Here are 18 crystals of two elements. Their minimum direct gaps were calculated with PBEsol in Elk. Geometries come from an earlier relaxation with PBE. The mean atomic mass needs no calculation, just the formula.

```
crystal	minimum direct gap (eV)	mean atomic mass (u)
YN (NiAs type)	0.21	51.46
ZnSe (P6_422)	0.40	72.18
Sn3As4 (P-43m)	0.45	93.69
SiGe (Pmma)	0.51	50.36
NbN (I4_1md)	0.62	53.46
Li3Bi (P6_3/mmc)	0.80	57.45
GaN (zinc blende)	1.50	41.87
AlAs (wurtzite)	1.61	50.95
ZnS (wurtzite)	1.94	48.72
BaTe (rock salt)	1.95	132.47
Rb2S (antifluorite)	2.26	67.67
ScN (zinc blende)	2.36	29.48
LiH (rock salt)	2.75	3.97
AlN (wurtzite)	3.95	20.49
Li2O (antifluorite)	5.13	9.96
NaF (rock salt)	5.96	20.99
LiCl (rock salt)	6.06	21.20
ScF3 (ReO3 type)	6.63	25.49
```

The minimum direct gap and the mean atomic mass tend to move in opposite directions: larger minimum direct gap, lower mean atomic mass. One exception is BaTe. Its minimum direct gap is larger than that of YN (1.95 eV vs 0.21 eV), but its mean atomic mass is higher (132.47 u vs 51.46 u). The largest minimum direct gap belongs to ScF3 (6.63 eV) and the smallest to YN (0.21 eV). With almost equal minimum direct gap (1.94 eV and 1.95 eV), ZnS and BaTe still differ clearly in mean atomic mass (48.72 u and 132.47 u).